Below are Young's modulus, density and bulk modulus of 16 crystals that contain aluminium. None of the values is measured. They were computed in MACE with MACE-MPA-0.

```
crystal               Young's modulus (GPa)  density (g/cm³)  bulk modulus (GPa)
ZnAlGaSe4 (I-4)                          61            4.508                  42
Al3Cu (P4/mmm)                           74            3.983                  99
Al3CuP2Se2 (P-4m2)                       85            3.517                  75
AlGaInP3 (Pm)                           103            3.710                  83
Al4Rh (R-3m)                            104            4.525                  93
Sc2AlCo (P4/mmm)                        123            4.248                  89
ErAl2 (cubic Laves)                     142            6.110                  78
Ti7Al4Ag3 (P4mm)                        148            5.478                 127
Al2Ni3Cu (P4/mmm)                       149            6.887                 162
Al8CoNi7 (Pmmm)                         195            5.951                 173
HfAlWC (R3m)                            201           11.096                 184
Al6Co2NiCuRh2 (Pmm2)                    208            6.676                 180
Al2FeB6 (C2/m)                          229            3.970                 245
Al2Ga3Co5 (R-3m)                        238            7.853                 184
Ta3Nb3Al4 (Amm2)                        252            9.028                 204
Al2Ru (I4/mmm)                          280            6.225                 175
```

The trend is positive. A higher density usually comes with a higher Young's modulus. The trend fails for ErAl2 and Al2FeB6. By density, ErAl2 is ahead: 6.110 g/cm³ against 3.970 g/cm³. By Young's modulus, the result is lower for ErAl2: 142 GPa against 229 GPa. The tendency also breaks for HfAlWC and Al2Ru. HfAlWC leads in density with 11.096 g/cm³ to 6.225 g/cm³. Its Young's modulus of 201 GPa is nonetheless lower than the 280 GPa found for Al2Ru. Al3Cu and Al2FeB6 match closely in density (3.983 g/cm³, 3.970 g/cm³). They part clearly in Young's modulus (74 GPa, 229 GPa).